This table summarizes mean nearest-neighbour distance, band gap and effective electron mass of 11 crystals of space group Pnma, as computed at the PBEsol level with VASP. Mean atomic masses follow directly from the chemical formulae and were not computed. Compared with measurements, PBEsol usually gives band gaps that are too small.

\begin{tabular}{lrrrr}
\hline
crystal & mean nearest-neighbour distance (Å) & band gap (eV) & mean atomic mass (u) & electron mass (mₑ) \\
\hline
Na2S & 2.7676 & 2.150 & 26.0 & 0.2 \\
Rb2S & 3.2553 & 2.044 & 67.7 & 0.3 \\
Cs2S & 3.3875 & 2.226 & 99.3 & 0.3 \\
K2S & 3.1187 & 2.346 & 36.8 & 0.3 \\
SrMgO2 & 2.1598 & 3.020 & 36.0 & 0.4 \\
LiZnPO4 & 1.6964 & 4.127 & 23.9 & 0.5 \\
CaZrO3 & 2.1059 & 2.334 & 35.9 & 0.7 \\
Li2S & 2.4108 & 3.751 & 15.3 & 0.8 \\
CsTeCN & 1.8884 & 2.979 & 71.6 & 0.9 \\
LiTaO3 & 1.9266 & 2.570 & 47.2 & 1.0 \\
LaScO3 & 2.1467 & 3.935 & 46.4 & 1.2 \\
\hline
\end{tabular}

The largest effective electron mass in the table belongs to LaScO3 (1.2 mₑ), the smallest to Na2S (0.2 mₑ). A larger mean nearest-neighbour distance mostly goes with a smaller effective electron mass, though not in every case. This does not hold for LaScO3 and LiZnPO4: LaScO3 has the larger mean nearest-neighbour distance (2.1467 Å against 1.6964 Å), but its effective electron mass is larger (1.2 mₑ against 0.5 mₑ). A further exception is Rb2S: its mean nearest-neighbour distance of 3.2553 Å is larger than the 2.7676 Å of Na2S, yet its effective electron mass of 0.3 mₑ is larger than that of Na2S (0.2 mₑ). SrMgO2 and LaScO3 have nearly equal mean nearest-neighbour distances (2.1598 Å and 2.1467 Å) but clearly different effective electron masses (0.4 mₑ and 1.2 mₑ).